This table covers 9 hafnium vacancies and gives density of states near the Fermi level and defect formation energy for each. The values come from PBEsol calculations run in the unnamed plane-wave code.

```
crystal   crystal structure                                       defect  DOS within 0.4 eV of the Fermi level (states/eV per atom)  defect formation energy (eV)
HfW2            cubic Laves                 Hf vacancy, cell of 23 atoms                                                      0.700                           6.1
ScHf6N8               Fm-3m                 Hf vacancy, cell of 29 atoms                                                      0.106                           5.9
Zr3HfN4                C2/m                 Hf vacancy, cell of 31 atoms                                                      0.266                           3.0
Hf6C5                  C2/m   Hf vacancy (site 1 of 2), cell of 32 atoms                                                      0.266                           5.9
Hf2Mn                 Fd-3m  Hf vacancy (14-fold site), cell of 23 atoms                                                      1.026                           3.7
Hf4WC5                 R-3m   Hf vacancy (site 1 of 2), cell of 29 atoms                                                      0.281                           7.7
HfNi2Si2             I4/mmm                 Hf vacancy, cell of 24 atoms                                                      0.588                           4.1
Hf2CN                 P-3m1                 Hf vacancy, cell of 35 atoms                                                      0.301                           6.5
ZrHfN2                   Pm   Hf vacancy (site 1 of 3), cell of 23 atoms                                                      0.259                           3.1
```

The defect formation energy does not follow the density of states near the Fermi level in any clear way. Averaged over the 3 crystals that contain carbon, the defect formation energy is 6.7 eV. Over all other crystals it is 4.3 eV. The defect formation energy ranges from 3.0 eV for the Hf vacancy in Zr3HfN4 to 7.7 eV for the Hf vacancy in Hf4WC5. Defects are treated as neutral. Atoms are exchanged with the pure elements, and the energies refer to that.